Below, 10 crystals that contain nitrogen are compared by their volume per atom and Debye temperature, each calculated with PBEsol as implemented in the unnamed code. These calculations cannot show whether all of the crystals here can be made, and a few of them exist only on paper so far.

```
crystal            volume per atom (Å³)  elastic Debye temperature (K)
CrN (rock salt)                     8.3                            634
TiTaN2 (P-3m1)                     10.1                            689
Hf2VCN2 (P3m1)                     10.7                            587
Ta2NbCN2 (P-6m2)                   10.8                            619
Zr3HfN4 (P4/mmm)                   11.7                            623
YAlInN3 (P3m1)                     11.7                            558
TiMo2N (P4/nmm)                    12.5                            555
Sc3AlN4 (P-43m)                    13.2                            538
Ca6SiBiN2 (Fm-3m)                  22.0                            409
Ba2ZnAsN (P2_1/m)                  25.2                            234
```

Looking down the table, the crystals with a larger volume per atom mostly show a lower Debye temperature. Zr3HfN4 does not fit this tendency: its volume per atom is larger than that of Hf2VCN2 (11.7 Å³ against 10.7 Å³), yet its Debye temperature is higher (623 K against 587 K). The highest Debye temperature in the table belongs to TiTaN2 (689 K), and the lowest to Ba2ZnAsN (234 K).